For each of 12 crystals that contain silicon, electronic permittivity and minimum optical phonon frequency are given. These were obtained with PBE, run in the unnamed code.

```
crystal	structure	electronic relative permittivity	min. optical phonon at Γ (cm⁻¹)
Si4SnC5	P3m1	7.647	101.9
SiC	wurtzite	7.077	256.7
HfSi2N4	I-42d	6.476	63.9
Si2GeN4	Imma	5.859	168.4
Li2CdSiSe4	I-4	5.452	56.8
ZnSiN2	Pna2_1	5.188	138.2
ZrSi4GeN8	Pm	5.111	77.5
Si2GeN4	I-42d	5.082	200.8
Si5GeN8	I-4	4.879	219.7
Si4GeSnN8	Pm	4.769	97.1
SiO2	rutile	3.485	221.0
HfSiO4	F-43m	2.246	49.2
```

In this table, the minimum optical phonon frequency does not follow the electronic permittivity in any clear way. For ZrSi4GeN8 and Si2GeN4 (I-42d), the electronic permittivity is nearly identical (5.111, 5.082), while the minimum optical phonon frequency is clearly different (77.5 cm⁻¹, 200.8 cm⁻¹).